## Table of minimum optical phonon frequency, maximum zone-centre phonon frequency without LO shift and Fermi velocity, crystals that contain tellurium

Calculations with rev-vdW-DF2 in CP2K gave the minimum optical phonon frequency, maximum zone-centre phonon frequency without LO shift and Fermi velocity shown here. The set covers 6 crystals that contain tellurium. The mean atomic mass is not a calculated result. It follows from the formula.

<table>
<tr><th>crystal</th><th>structure</th><th>min. optical phonon at Γ (cm⁻¹)</th><th>mean atomic mass (u)</th><th>max. phonon at Γ, no LO shift (cm⁻¹)</th><th>mean Fermi velocity (×10⁵ m/s)</th></tr>
<tr><td>SiTeH2</td><td>P4/mmm</td><td>39.4</td><td>39</td><td>1152.5</td><td>9.232</td></tr>
<tr><td>PdTe2</td><td>CdI2 type</td><td>78.7</td><td>121</td><td>178.7</td><td>6.548</td></tr>
<tr><td>NiTe2</td><td>CdI2 type</td><td>81.8</td><td>105</td><td>210.6</td><td>5.467</td></tr>
<tr><td>PtTe2</td><td>CdI2 type</td><td>106.6</td><td>150</td><td>164.5</td><td>5.262</td></tr>
<tr><td>CoTe2</td><td>CdI2 type</td><td>107.1</td><td>105</td><td>204.6</td><td>5.129</td></tr>
<tr><td>HfTe2</td><td>CdI2 type</td><td>87.7</td><td>145</td><td>179.3</td><td>3.928</td></tr>
</table>

In most cases, where the Fermi velocity is higher, the minimum optical phonon frequency is lower. Compare PtTe2 and HfTe2. PtTe2 has the higher Fermi velocity, 5.262 ×10⁵ m/s against 3.928 ×10⁵ m/s. Its minimum optical phonon frequency, 106.6 cm⁻¹, is still higher than the 87.7 cm⁻¹ of HfTe2.